Computed values of volume per atom and density for crystals that contain sulfur

Calculations with r2SCAN in the unnamed plane-wave code yield the volume per atom and density of 13 crystals that contain sulfur, which the table collects.

```
crystal,structure,volume per atom (Å³),density (g/cm³)
KScS2,P4/mmm,22.25,2.77
GeS,Pnma,22.09,3.93
ZnS,R3m,19.55,4.14
PtS2,Cm,20.33,7.06
Te2S3,R-3m,24.94,4.68
PbS2,rutile,26.70,5.62
SnS2,CdI2 type,24.40,4.15
Hg2S,P6/mmm,23.82,10.07
SiS2,I-42d,22.37,2.28
Ag2S,antifluorite,19.78,6.93
Sr2TeS,P4/mmm,32.95,4.22
Hg4S3O,P-43m,23.71,8.01
CuInS2,chalcopyrite,21.21,4.75
```

Knowing the volume per atom of a crystal here says little about its density. A crystal's density is its mean atomic mass divided by its volume per atom. The conversion from u per Å³ to g/cm³ requires a factor of 1.6605. The volume per atom ranges from 19.55 Å³ for ZnS to 32.95 Å³ for Sr2TeS.